Below are calculated mean nearest-neighbour distance and effective electron mass for 7 crystals that contain indium. The method throughout is r2SCAN, and the code is VASP.

| crystal | structure | mean nearest-neighbour distance (Å) | electron mass (mₑ) |
|---|---|---|---|
| Sc3Zn2InO8 | R-3m | 2.0545 | 0.36 |
| LuInO3 | R-3c | 2.0688 | 0.30 |
| Al2GaInSe6 | Cm | 2.4264 | 0.28 |
| AlIn2Sb3 | I-4m2 | 2.7627 | 0.04 |
| GaInCd4Ag2Se8 | Amm2 | 2.5634 | 0.09 |
| ScZn4InO7 | P6_3/mmc | 1.9862 | 0.25 |
| LiIn3Sb2Te2 | P-4m2 | 2.7998 | 0.07 |

There is a rough trend in the table: a larger effective electron mass mostly comes with a smaller mean nearest-neighbour distance. For LuInO3 and ScZn4InO7 the rule breaks down. The effective electron mass is 0.30 mₑ for LuInO3 and 0.25 mₑ for ScZn4InO7, while the mean nearest-neighbour distance is 2.0688 Å for LuInO3 and 1.9862 Å for ScZn4InO7, so the mean nearest-neighbour distance of LuInO3 is larger. The largest effective electron mass belongs to Sc3Zn2InO8, with 0.36 mₑ, and the smallest effective electron mass to AlIn2Sb3, with 0.04 mₑ. A calculation like this cannot show whether each crystal can be made, and a few of them are known only on paper.